This table covers 11 elemental crystals. Listed are density and volume per atom, calculated at the revPBE level with GPAW.

<table>
<tr><th>crystal</th><th>density (g/cm³)</th><th>volume per atom (Å³)</th></tr>
<tr><td>C (Pm-3m)</td><td>3.2</td><td>6.18</td></tr>
<tr><td>Ti (hcp)</td><td>4.6</td><td>17.37</td></tr>
<tr><td>As (Pm-3m)</td><td>6.1</td><td>20.56</td></tr>
<tr><td>Te (R-3m)</td><td>6.4</td><td>33.32</td></tr>
<tr><td>Sn (bcc)</td><td>7.0</td><td>28.04</td></tr>
<tr><td>Zn (hcp)</td><td>7.1</td><td>15.31</td></tr>
<tr><td>Sb (fcc)</td><td>7.2</td><td>27.96</td></tr>
<tr><td>Cd (bcc)</td><td>7.7</td><td>24.34</td></tr>
<tr><td>Ag (fcc)</td><td>9.8</td><td>18.37</td></tr>
<tr><td>Pb (fcc)</td><td>10.6</td><td>32.56</td></tr>
<tr><td>Pt (fcc)</td><td>20.4</td><td>15.85</td></tr>
</table>

- In this table, density and volume per atom show no clear relation.
- The relation used here is density = 1.6605 × (mean atomic mass in u) / (volume per atom in Å³), with the result in g/cm³.
- The highest density in the table belongs to Pt at 20.4 g/cm³, the lowest to C at 3.2 g/cm³.